For 17 crystals of space group P4/mmm that contain osmium, the table gives the volume per atom and density, all calculated in VASP 6.6.1 at the PBE level.

| crystal | volume per atom (Å³) | density (g/cm³) |
|---|---|---|
| OsH6 | 5.4 | 8.6 |
| AlOsF4 | 13.0 | 6.3 |
| Al3Os | 14.5 | 7.8 |
| AuOs3 | 15.6 | 20.4 |
| CaOsH | 15.7 | 8.2 |
| TbOsB | 15.9 | 12.5 |
| CaOs2H | 16.5 | 10.6 |
| Os | 17.0 | 18.6 |
| OsB2Sb3 | 17.6 | 9.1 |
| PrOs4B | 17.9 | 14.1 |
| CaOs2 | 18.4 | 12.7 |
| OsTe | 18.4 | 14.3 |
| Ti2CdOs2 | 18.8 | 10.4 |
| CaOs | 19.1 | 10.0 |
| SrOs | 21.8 | 10.6 |
| ZrOsP3 | 25.4 | 4.9 |
| RbZnOs | 41.4 | 4.6 |

RbZnOs comes out on top for volume per atom with 41.4 Å³, while OsH6 sits at the bottom with 5.4 Å³. Sorting by density doesn't bring the volume per atom into any clear order here.

Density here is simply mean atomic mass divided by volume per atom. If the mass is in u and the volume in Å³, the factor 1.6605 turns this into g/cm³. For the 3 crystals that contain hydrogen, the mean volume per atom comes to 12.5 Å³. The remaining crystals average 19.6 Å³.

Calculated with PBE, volumes typically come out a bit larger than measured values, so the densities are a bit too low.